### Minimum direct gaps for a set of crystals that contain copper

For this exercise we took 8 crystals that contain copper and calculated their minimum direct gaps with LDA, using SIESTA. The results are in the table. We did not relax the structures in this step. They had already been relaxed with HSE06. The column with the mean atomic mass was taken from the formulas, not from the calculations.

| crystal | structure | mean atomic mass (u) | minimum direct gap (eV) |
|---|---|---|---|
| GaCd2CuS4 | I-42m | 60.79 | 0.7 |
| SrCu2SiS4 | I-42m | 46.38 | 1.6 |
| AlCuTe2 | I-42d | 86.43 | 1.2 |
| CdCu2SiTe4 | I-42m | 97.25 | 0.3 |
| AlCu2BS4 | I-4 | 36.64 | 1.9 |
| CuScO2 | R-3m | 35.12 | 2.3 |
| CuCSN | P6_3mc | 30.41 | 2.3 |
| Cu2HgGeS4 | I-42m | 66.07 | 0.2 |

When we sorted the crystals by mean atomic mass, the minimum direct gap mostly went the other way: where the mean atomic mass was higher, the minimum direct gap was usually smaller. The trend did not hold for every pair. AlCuTe2 had the higher mean atomic mass (86.43 u against 60.79 u), yet its minimum direct gap (1.2 eV) was larger than that of GaCd2CuS4 (0.7 eV).